VASP was used with PBEsol to calculate the mean nearest-neighbour distance and electron affinity of 9 films with (010) faces. The table gives the results.

| crystal | crystal structure | film | mean nearest-neighbour distance (Å) | electron affinity (eV) |
|---|---|---|---|---|
| Mg4TeSe3(010) | Cm | 8.6 Å | 2.55 | 3.503 |
| SnPb2TeSe2(010) | Imm2 | 9.3 Å | 2.94 | 3.870 |
| AlIn2Sb3(010) | Imm2 | 13.6 Å | 2.72 | 3.936 |
| AlInB2Sb4(010) | Cm | 6.1 Å | 2.28 | 3.950 |
| GaIn2AsP2(010) | Imm2 | 8.2 Å | 2.47 | 4.047 |
| SnS(010) | Pnma | 8.0 Å | 2.56 | 4.063 |
| Ga3Sb2As(010) | Imm2 | 19.0 Å | 2.52 | 4.268 |
| Al3GaP4(010) | Cm | 5.8 Å | 2.33 | 4.590 |
| TiSiO4(010) | Cmmm | 9.4 Å | 1.82 | 6.833 |

Where the mean nearest-neighbour distance is larger, the electron affinity is mostly smaller. Ga3Sb2As(010) is an exception. Its mean nearest-neighbour distance is larger than that of AlInB2Sb4(010), 2.52 Å against 2.28 Å. Yet its electron affinity is larger, 4.268 eV against 3.950 eV. The mean nearest-neighbour distance ranges from 1.82 Å for TiSiO4(010) to 2.94 Å for SnPb2TeSe2(010).